The table lists the density and volume per atom of 12 crystals of three elements. The values were calculated with PBE in VASP 6.6.1. The mean atomic mass depends only on the formula. The calculations do not affect it.

```
crystal          structure  density (g/cm³)  volume per atom (Å³)  mean atomic mass (u)
PbBiCl5                 P1             4.10                  34.4                    85
ErTl3Br             P4/mmm             8.42                  33.9                   172
In4SbAs3             P-4m2             5.35                  31.3                   101
RbZr2Si3                Cm             3.73                  26.1                    59
ZrInS3                P4mm             3.99                  25.1                    60
EuZnGe            P6_3/mmc             7.01                  22.9                    97
Au3ClO               Pm-3m            11.32                  18.9                   128
Sc3BP2               P-3m1             3.28                  17.5                    35
GeSn2O2             I4/mmm             6.55                  17.3                    68
Ge2BiO2               P6mm             7.54                  17.0                    77
NaWF3     cubic perovskite             6.50                  13.5                    53
Li3AgB5               Cmmm             2.74                  12.3                    20
```

Among these crystals, the density is highest for Au3ClO and lowest for Li3AgB5. The values are 11.32 g/cm³ and 2.74 g/cm³. The mean atomic mass and the density tend to rise together. A higher mean atomic mass usually goes with a higher density.

In4SbAs3 and Ge2BiO2 are an exception. In4SbAs3 has the higher mean atomic mass (101 u against 77 u). Yet its density is lower, at 5.35 g/cm³ against 7.54 g/cm³. The density of In4SbAs3 is below that of Ge2BiO2, even though In4SbAs3 has the heavier atoms. This follows from the volume per atom. For In4SbAs3 it is 31.3 Å³, and for Ge2BiO2 it is 17.0 Å³. The larger volume more than makes up for the higher mass. The table holds 3 crystals that contain oxygen. The mean density is 8.47 g/cm³ for these and 5.01 g/cm³ for the rest.

Volumes calculated with PBE are usually slightly larger than measured, so the densities come out slightly too low.